For 7 crystals of space group Pmmn that contain oxygen, band gap and formation energy were computed with PBE, using GPAW, and are collected below. The column for mean atomic mass is fixed by each formula and was not calculated.

```
crystal	band gap (eV)	formation energy (eV/atom)	mean atomic mass (u)
MgTi2O5	3.10	-2.84	25.00
NaCoO2	0.00	-1.15	28.48
TiSi2SnO8	1.81	-2.33	29.23
MgZnO2	1.91	-1.99	30.42
MgCu2O3	0.00	-1.20	33.23
CsNa2BO3	3.30	-1.93	33.96
ZrHfO4	4.20	-3.42	55.62
```

Set side by side, band gap and formation energy mostly run against each other, a larger band gap going with a lower formation energy. Compared with TiSi2SnO8, CsNa2BO3 has a larger band gap, 3.30 eV against 1.81 eV, and nevertheless a higher formation energy, -1.93 eV/atom against -2.33 eV/atom. Range of formation energy: from -3.42 eV/atom for ZrHfO4 up to -1.15 eV/atom for NaCoO2.